### Band gap, density and mean nearest-neighbour distance for crystals of three elements

For 9 crystals of three elements, I calculated the band gap, density and mean nearest-neighbour distance with TPSS, using VASP. The values are collected below.

```
crystal    structure  band gap (eV)  density (g/cm³)  mean nearest-neighbour distance (Å)
Cd2SeS          R-3m            0.0            6.355                               2.7820
NaCu3O2         R-3m            1.3            4.583                               1.9065
Sc3AlO6           R3            4.5            3.909                               1.9825
YAlO3         I4/mcm            3.7            5.371                               1.9712
Hf2SN2         P-3m1            0.9            9.711                               2.2534
K2PtH6         Fm-3m            4.4            3.340                               1.9393
BaTiO3           R3m            1.9            6.015                               2.1303
Hf4Co7Ge6      Im-3m            0.0           11.085                               2.4885
YAlO3           R-3c            5.1            5.342                               1.9656
```

The density and the mean nearest-neighbour distance broadly rise together. Crystals with a higher density mostly also have a larger mean nearest-neighbour distance. One departure from the trend: YAlO3 (R-3c) has a higher density than Sc3AlO6 (5.342 g/cm³ versus 3.909 g/cm³), while its mean nearest-neighbour distance is smaller (1.9656 Å versus 1.9825 Å). The mean nearest-neighbour distance ranges from 1.9065 Å for NaCu3O2 to 2.7820 Å for Cd2SeS.